Here we collect the mean nearest-neighbour distance, density of states near the Fermi level and maximum zone-centre phonon frequency without LO shift of 9 crystals that contain niobium. The values come from calculations with PBEsol, run in SIESTA 5.4.2.

\begin{tabular}{lrrr}
\hline
crystal & mean nearest-neighbour distance (Å) & DOS within 0.2 eV of the Fermi level (states/eV per atom) & max. phonon at Γ, no LO shift (cm⁻¹) \\
\hline
Ca2TiNbO6 (P4/mmm) & 2.091 & 0.18 & 731 \\
Nb2PbC (P6\_3/mmc) & 2.409 & 0.43 & 656 \\
TiNbPb2O6 (P4/mmm) & 2.132 & 0.24 & 636 \\
TiNb2MoN4 (P3m1) & 2.168 & 0.38 & 614 \\
TaNbN (P4/nmm) & 2.210 & 0.58 & 586 \\
Zr2NbO6 (P-3m1) & 2.166 & 0.71 & 566 \\
NbMo (Cmmm) & 2.758 & 0.60 & 253 \\
Nb2Ru (I4/mmm) & 2.746 & 0.93 & 250 \\
NbPt (R-3m) & 2.822 & 0.77 & 180 \\
\hline
\end{tabular}

The lowest density of states near the Fermi level belongs to Ca2TiNbO6 (0.18 states/eV per atom). The highest belongs to Nb2Ru (0.93 states/eV per atom). The density of states near the Fermi level tends to fall as the maximum zone-centre phonon frequency without LO shift rises. When the maximum zone-centre phonon frequency without LO shift is higher, the density of states near the Fermi level is mostly lower. Nb2PbC and TiNbPb2O6 break the pattern. The maximum zone-centre phonon frequency without LO shift is 656 cm⁻¹ for Nb2PbC and 636 cm⁻¹ for TiNbPb2O6. The density of states near the Fermi level is 0.43 states/eV per atom for Nb2PbC and 0.24 states/eV per atom for TiNbPb2O6, so that of Nb2PbC is higher. NbMo and Nb2Ru match closely in maximum zone-centre phonon frequency without LO shift (253 cm⁻¹, 250 cm⁻¹). Yet the density of states near the Fermi level of NbMo is 0.60 states/eV per atom, while that of Nb2Ru is 0.93 states/eV per atom. We can split the table in two. The 3 crystals that contain titanium average 0.27 states/eV per atom in density of states near the Fermi level. The others average 0.67 states/eV per atom.